For 11 scandium-doped crystals, the distance to the site's neighbours and maximum atomic spin moment were calculated with r2SCAN, using VASP 6.6.1. The results are collected in the table that follows.

```
crystal,crystal structure,defect,mean distance to neighbours (Å),max. spin moment of an atom (μB)
MgO2,Pa-3,"Sc-doped, cell of 48 atoms",2.11,0.15
CaH2CClO3,C2/m,"Sc-doped, cell of 32 atoms",2.30,0.15
CrO2,P4_2/mnm,"Sc-doped, cell of 24 atoms",2.05,2.28
Fe,bcc,"Sc-doped, cell of 32 atoms",2.59,2.73
HfO2,P2_1/c,"Sc-doped, cell of 24 atoms",2.18,0.17
ZrGeO4,I4_1/a,"Sc-doped, cell of 24 atoms",2.23,0.08
Sr2ZnN2,I4/mmm,"Sc-doped, cell of 25 atoms",2.38,0.11
Zr3GeO8,I-42m,"Sc-doped, cell of 24 atoms",2.07,0.11
CaB2S4,Cccm,"Sc-doped, cell of 42 atoms",2.87,0.64
Ba2SrTi3O9,Amm2,"Sc-doped, cell of 30 atoms",2.10,0.08
Sr2HfCrO6,Fm-3m,"Sc-doped, cell of 40 atoms",2.02,1.75
```

Knowing the maximum atomic spin moment of one of these crystals says little about its distance to the site's neighbours.